### Calculated ionisation energy, electron affinity and band gap of films with (001) faces

The table lists 10 films with (001) faces with their ionisation energy, electron affinity and band gap. We calculate all values with PBE in GPAW 26.7.0. PBEsol provides the relaxed structures. The calculations here start from them.

| crystal | crystal structure | film | ionisation energy (eV) | electron affinity (eV) | band gap (eV) |
|---|---|---|---|---|---|
| Si(001) | diamond | 4.1 Å, H-capped | 5.571 | 3.233 | 2.338 |
| TiGe2O6(001) | C2 | 17.3 Å | 8.300 | 4.664 | 3.635 |
| MgGeO3(001) | C2/c | 7.6 Å | 6.560 | 4.589 | 1.971 |
| PbSe(001) | rock salt | 15.3 Å | 4.344 | 3.739 | 0.605 |
| MgZnO2(001) | – | 8 Å, Zn at the surface | 4.981 | 3.601 | 1.379 |
| TiO2(001) | P2_1/c | 4.9 Å | 7.450 | 4.692 | 2.758 |
| Sc3Al2N5(001) | Immm | 22.8 Å | 3.095 | 2.580 | 0.515 |
| RbLiF2(001) | C2/c | 3.9 Å | 6.048 | 1.041 | 5.007 |
| SiO2(001) | rutile | 8.1 Å | 6.760 | 4.155 | 2.605 |
| PbTe(001) | rock salt | 19.3 Å | 4.543 | 3.608 | 0.935 |

The band gap ranges from 0.515 eV for Sc3Al2N5(001) to 5.007 eV for RbLiF2(001). As a rule, a larger band gap comes with a higher ionisation energy. The rule is a tendency, not a law. An exception is RbLiF2(001) against TiO2(001): RbLiF2(001) has the larger band gap of the two (5.007 eV against 2.758 eV), yet its ionisation energy of 6.048 eV is lower than that of TiO2(001) (7.450 eV).